### Table of maximum zone-centre phonon frequency without LO shift, density and transverse speed of sound for crystals of four elements

This table covers maximum zone-centre phonon frequency without LO shift, density and transverse speed of sound for 9 crystals of four elements. The numbers come from calculations. They were run in UPET with PET-OMat-S.

```
crystal	structure	max. phonon at Γ, no LO shift (cm⁻¹)	density (g/cm³)	transverse speed of sound (km/s)
CoNi2PtB4	Pm	706	9.87	3.050
Hf2TiNiSi4	Pm	443	7.59	2.408
Ti3VWC5	R3m	687	7.28	4.957
ZrCu2PbSe4	Pm	206	6.63	1.926
Cd5Hg3SeS7	R3m	276	5.66	1.730
Ni2PdRuSi8	P4/mmm	400	5.28	2.397
InCuSeS	Cc	285	5.12	2.108
Ga3SbAsP	Imm2	315	4.88	2.682
KCrSeS	R3m	294	3.77	2.842
```

CoNi2PtB4 has the highest maximum zone-centre phonon frequency without LO shift in the table, at 706 cm⁻¹. ZrCu2PbSe4 has the lowest, at 206 cm⁻¹. There is a trend here. Where the transverse speed of sound is higher, the maximum zone-centre phonon frequency without LO shift is mostly higher as well.

KCrSeS and Hf2TiNiSi4 break this trend. KCrSeS has the higher transverse speed of sound of the two, 2.842 km/s against 2.408 km/s. Yet its maximum zone-centre phonon frequency without LO shift is lower: 294 cm⁻¹ against 443 cm⁻¹. Split the table into two groups. The 4 crystals that contain selenium have a mean maximum zone-centre phonon frequency without LO shift of 265 cm⁻¹. The rest average 510 cm⁻¹.